### Calculated density and volume per atom of crystals that contain gold

The table lists the density and volume per atom of 15 crystals that contain gold, calculated with PET-MAD-S 1.6 in UPET. Mean atomic masses follow from the composition and are not outputs of the calculations.

| crystal | structure | density (g/cm³) | mean atomic mass (u) | volume per atom (Å³) |
|---|---|---|---|---|
| AuPt3 | I4/mmm | 20.53 | 196 | 15.82 |
| CuAu2Pt3 | C2/m | 18.70 | 174 | 15.43 |
| Hf3Zn2Au | P-3m1 | 13.08 | 144 | 18.26 |
| Cd2CuAuPb2 | F222 | 11.17 | 150 | 22.29 |
| LaInAu | P-62m | 9.81 | 150 | 25.42 |
| AuBr | rock salt | 9.59 | 138 | 23.96 |
| La2Au2SnAs | P-6m2 | 9.43 | 144 | 25.39 |
| Al3Ga3Au2 | P-4m2 | 8.84 | 86 | 16.06 |
| Al2Au2C3 | R3m | 8.60 | 69 | 13.34 |
| ScAuSn2O6 | Pmm2 | 7.11 | 58 | 13.44 |
| Sr2AuSb | Heusler | 6.71 | 123 | 30.54 |
| GaIn2AuP4 | Pmm2 | 5.58 | 78 | 23.09 |
| Cs2GaAuCl6 | Fm-3m | 4.55 | 75 | 27.20 |
| K4AgAuAs2 | C2/m | 4.29 | 76 | 29.53 |
| Na2AlAuCl6 | P4/mmm | 3.14 | 48 | 25.51 |

In most cases, the mean atomic mass is higher where the density is higher. Compared with GaIn2AuP4, Al2Au2C3 has a higher density, 8.60 g/cm³ against 5.58 g/cm³, and nevertheless a lower mean atomic mass, 69 u against 78 u. Comparing GaIn2AuP4 with Al2Au2C3, the former has the heavier atoms yet the lower density. The difference in volume per atom, 23.09 Å³ versus 13.34 Å³, explains this. With 20.53 g/cm³, AuPt3 shows the highest density. Na2AlAuCl6 shows the lowest, with 3.14 g/cm³.